### Crystals of space group R3m that contain carbon: band gaps

For this report, 6 crystals of space group R3m that contain carbon were studied. Their band gaps, as calculated with TPSS in VASP 6.6.1, are shown in the table. The crystal structures used here had been relaxed beforehand with a different method, PBE. The mean atomic mass does not come from the calculations, since it is fixed by the chemical formula.

| crystal | mean atomic mass (u) | band gap (eV) |
|---|---|---|
| TiSiC2 | 25 | 1.26 |
| HfSiC2 | 58 | 1.23 |
| ZrSiC2 | 36 | 1.01 |
| HfMoCN | 75 | 0.00 |
| TaVSiC | 68 | 0.00 |
| TaNbSiC | 78 | 0.00 |

The series TiSiC2 1.26 eV, ZrSiC2 1.01 eV, HfSiC2 1.23 eV changes only one element, which moves down a group of the periodic table. The band gap does not change in a single direction along it. When the crystals are compared, those with a larger band gap usually show a lower mean atomic mass, though there may be exceptions. An exception is HfSiC2: its band gap is larger than that of ZrSiC2 (1.23 eV against 1.01 eV), yet its mean atomic mass is higher (58 u against 36 u).